**Computed volume per atom and elastic constant C12: crystals of two elements**

Below are volume per atom and elastic constant C12 of 11 crystals of two elements. All values were calculated with r2SCAN in the unnamed plane-wave code.

```
crystal             volume per atom (Å³)  C12 (GPa)
La3In (Cu3Au type)                32.651      28.96
LaMg (CsCl type)                  31.417      28.82
Ge3Sb4 (Fd-3m)                    28.517      50.67
LaAl (CsCl type)                  27.690      41.56
IrSb3 (Im-3)                      25.357      52.61
LuGa3 (Cu3Au type)                18.064      46.16
TaAg4 (I4/m)                      17.104     110.42
Ti3Au (Cu3Au type)                16.654     125.69
SnN (rock salt)                   14.294     119.24
AlFe (CsCl type)                  11.576     206.81
SiC4 (R-3m)                        7.581     113.76
```

Crystals with a larger volume per atom mostly have a lower elastic constant C12. Ti3Au does not fit this trend. Its volume per atom is larger than that of SiC4 (16.654 Å³ against 7.581 Å³), yet its elastic constant C12 is higher (125.69 GPa against 113.76 GPa). The 3 crystals that contain lanthanum have a mean elastic constant C12 of 33.11 GPa, the others one of 103.17 GPa.